Calculations with LDA in FLEUR MaX-R8.1 gave degree of spin polarisation near the Fermi level and density of states near the Fermi level for 10 crystals of space group Pm-3m, as tabulated below. Structural relaxation was done separately, with PBEsol, before these runs. Mean atomic mass comes directly from the chemical formula, not from the calculations.

```
crystal,degree of spin polarisation (%),DOS within 0.2 eV of the Fermi level (states/eV per atom),mean atomic mass (u)
Mn3AlC,22,0.8,40.76
GaCo3N,11,0.9,52.11
Mn3ZnN,6,0.9,48.84
HfCo3C,28,1.0,73.46
Li3IrN,40,1.0,45.41
AlFe3H,52,1.0,39.11
AlFe3B,35,1.1,41.07
Cr4C3N,36,1.1,32.25
AlFe3Ge,54,1.1,53.43
NdB6,96,2.0,29.87
```

The table shows a tendency for degree of spin polarisation near the Fermi level to be higher where density of states near the Fermi level is higher. The tendency does not hold for AlFe3B and AlFe3H. With density of states near the Fermi level values of 1.1 states/eV per atom and 1.0 states/eV per atom, the degree of spin polarisation near the Fermi level of AlFe3B is lower: 35 % against 52 %.